Electron affinity and band gap in films that contain silicon

The table holds the electron affinity and band gap of 6 films that contain silicon. All values are my own calculations with BLYP, run in VASP 6.6.1. I used structures relaxed with PBE as input for these calculations.

```
crystal,crystal structure,film,electron affinity (eV),band gap (eV)
SiGe5(11-20),P3m1,"8.1 Å, H-capped",3.338,1.02
SiGe(010),Cm,"6.0 Å, H-capped",3.019,1.57
Si2C(100),Imm2,9.7 Å,4.526,0.60
Si2Ge(001),C2/c,"6.5 Å, H-capped",3.308,1.24
SiC(10-10),P6_3mc,"10.7 Å, H-capped",1.986,2.86
SiO2(100),P4_12_12,7.6 Å,2.232,5.71
```

The largest band gap here belongs to SiO2(100), at 5.71 eV. At the other end is Si2C(100), with 0.60 eV. As a rule, a larger band gap goes with a smaller electron affinity in this table.

An exception I find is SiO2(100), whose band gap (5.71 eV) is larger than that of SiC(10-10) (2.86 eV) while its electron affinity (2.232 eV) is larger than that of SiC(10-10) (1.986 eV). The 3 crystals that contain germanium have a mean band gap of 1.28 eV, the others one of 3.06 eV.